Volume per atom and density for a set of crystals of space group P4/mmm

The table below gives the calculated volume per atom and density of 6 crystals of space group P4/mmm, obtained with PBE in VASP. Note on the columns: the mean atomic mass is taken from the formula, not calculated.

| crystal | mean atomic mass (u) | volume per atom (Å³) | density (g/cm³) |
|---|---|---|---|
| ZrH2 | 31.08 | 9.4 | 5.5 |
| TmTaSe4 | 110.96 | 23.8 | 7.8 |
| CdBr3 | 88.03 | 31.6 | 4.6 |
| ReSb2 | 143.24 | 25.6 | 9.3 |
| CrF | 35.50 | 13.6 | 4.3 |
| Sc2BP3 | 32.27 | 15.1 | 3.6 |

Crystals with a higher mean atomic mass tend to have a larger volume per atom as well. One exception is TmTaSe4, whose mean atomic mass of 110.96 u is higher than the 88.03 u of CdBr3, whilst its volume per atom, 23.8 Å³, is smaller than 31.6 Å³.